For 8 crystals of three elements, we collect here the band gaps as obtained from HSE03 calculations carried out in VASP. The structures used here had previously been relaxed with r2SCAN. The mean atomic mass is not a result of the calculations but follows directly from the chemical formula.

```
crystal   structure  mean atomic mass (u)  band gap (eV)
ZrTiO4           Pc                  33.8          4.203
ScInO3          R3c                  41.6          4.141
Cd2P3I         C2/c                  74.1          1.603
Al2InSb3       Imm2                  89.0          1.358
WPb3O6        Fm-3m                  90.1          0.895
Na2PdI6      I4/mmm                 101.5          0.570
HfWN2           P-6                  97.6          0.000
FePdTe2       P-3m1                 104.4          0.000
```

For the 3 entries that contain oxygen, the mean band gap comes to 3.080 eV. The other entries average 0.706 eV. The band gap and the mean atomic mass broadly move in opposite directions: where the band gap is larger, the mean atomic mass is usually lower. Not every pair follows this pattern. Although Na2PdI6 has a larger band gap than HfWN2, 0.570 eV versus 0.000 eV, its mean atomic mass of 101.5 u is higher than that of HfWN2, which is 97.6 u.